For 7 crystals that contain oxygen, the table shows band gap and static permittivity. These are results of r2SCAN calculations run in the unnamed code.

```
crystal,structure,band gap (eV),static relative permittivity
InI3O9,P6_3,4.1,6.9
Li8SO3,Pm-3m,4.0,9.5
Al2O3,R-3c,7.1,9.9
SnSiO4,Cmmm,3.0,12.5
Al11InO17,P6_3/mmc,4.1,14.5
ThHf2O6,C2/m,5.6,16.7
Ba2ScTaO6,Fm-3m,3.6,38.1
```

No clear pattern links the static permittivity to the band gap among these crystals. The smallest band gap is that of SnSiO4, 3.0 eV. The largest is that of Al2O3, 7.1 eV.